We calculated the band gaps of 7 crystals of space group R-3m with LDA, using GPAW 26.7.0, and collect the results in the table below. The structures entering the calculations were taken from an earlier relaxation with rVV10. The mean atomic mass is determined by the composition and is therefore not an outcome of the calculations.

| crystal | band gap (eV) | mean atomic mass (u) |
|---|---|---|
| CoCl2 | 0.000 | 43.28 |
| SnI2 | 1.570 | 124.17 |
| Ge4TeSe3 | 0.000 | 81.88 |
| GeI2 | 1.824 | 108.81 |
| GeTe | 0.000 | 100.11 |
| Ge3SnI8 | 1.669 | 112.65 |
| PbBr2 | 2.246 | 122.34 |

- For the majority of entries, a crystal whose mean atomic mass is higher than that of another also has a larger band gap.
- For SnI2 and GeI2 the trend is reversed: SnI2 has the higher mean atomic mass of the two (124.17 u against 108.81 u), while its band gap is smaller (1.570 eV against 1.824 eV).
- Averaged over the 3 crystals that contain iodine, the band gap is 1.688 eV, against 0.561 eV for the others.